**The band gap and effective electron mass of crystals that contain oxygen**

This table gathers the band gap and effective electron mass of 8 crystals that contain oxygen, all computed at the PBE level with GPAW 26.7.0. Relaxation of the crystal structures preceded these calculations and was carried out with PBEsol.

| crystal | structure | band gap (eV) | electron mass (mₑ) |
|---|---|---|---|
| ScTaO4 | Cmc2_1 | 3.5 | 2.1 |
| TaV2BiO10 | P4 | 0.5 | 1.2 |
| AlCuO2 | R-3m | 2.0 | 0.7 |
| Li8GeO6 | R-3 | 4.3 | 0.7 |
| HfSi2O6 | C222 | 5.0 | 0.6 |
| ZrHfPb2O6 | P4mm | 2.2 | 0.3 |
| ScZn2GaIn2O8 | Pm | 1.6 | 0.2 |
| In2O3 | Ia-3 | 1.1 | 0.2 |

Knowing the effective electron mass of one of these crystals says little about its band gap.